## Results for films with (100) faces: surface energy and mean nearest-neighbour distance

This table summarises the surface energy and mean nearest-neighbour distance of 8 films with (100) faces. Each value comes from a rigid-ion Morse calculation run in LAMMPS.

\begin{tabular}{lrrrr}
\hline
crystal & crystal structure & film & surface energy (J/m²) & mean nearest-neighbour distance (Å) \\
\hline
ZrO2(100) & P2\_1/c & 15.2 Å & 2.677 & 2.0990 \\
Sc2O3(100) & C2/m & 22.5 Å & 1.711 & 2.0714 \\
Mg3Zn2O5(100) & C2/m & 17.1 Å & 2.776 & 2.0321 \\
SrCaTi2O6(100) & I-42m & 8.2 Å & 1.564 & 1.9880 \\
Al2O3(100) & Pbcn & 10.6 Å & 2.624 & 1.7999 \\
CaLi2SiO4(100) & I-42m & 10.1 Å & 1.235 & 1.7842 \\
MgSiO3(100) & C2/m & 18.9 Å & 0.886 & 1.6957 \\
SiO2(100) & I4\_1/amd & 5.3 Å & 1.642 & 1.6729 \\
\hline
\end{tabular}

As a rule, though not in every case, the surface energy is higher where the mean nearest-neighbour distance is larger. The tendency does not hold for CaLi2SiO4(100) and SiO2(100). The mean nearest-neighbour distance is 1.7842 Å for CaLi2SiO4(100) and 1.6729 Å for SiO2(100), while the surface energy is 1.235 J/m² and 1.642 J/m² respectively, so the surface energy of CaLi2SiO4(100) is lower. Averaged over the 3 crystals that contain silicon, the surface energy is 1.254 J/m². The remaining crystals average 2.270 J/m². A near-identical mean nearest-neighbour distance, 1.7999 Å for Al2O3(100) and 1.7842 Å for CaLi2SiO4(100), does not bring a similar surface energy. The values are 2.624 J/m² and 1.235 J/m². The highest surface energy in the table belongs to Mg3Zn2O5(100), at 2.776 J/m², and the lowest to MgSiO3(100), at 0.886 J/m².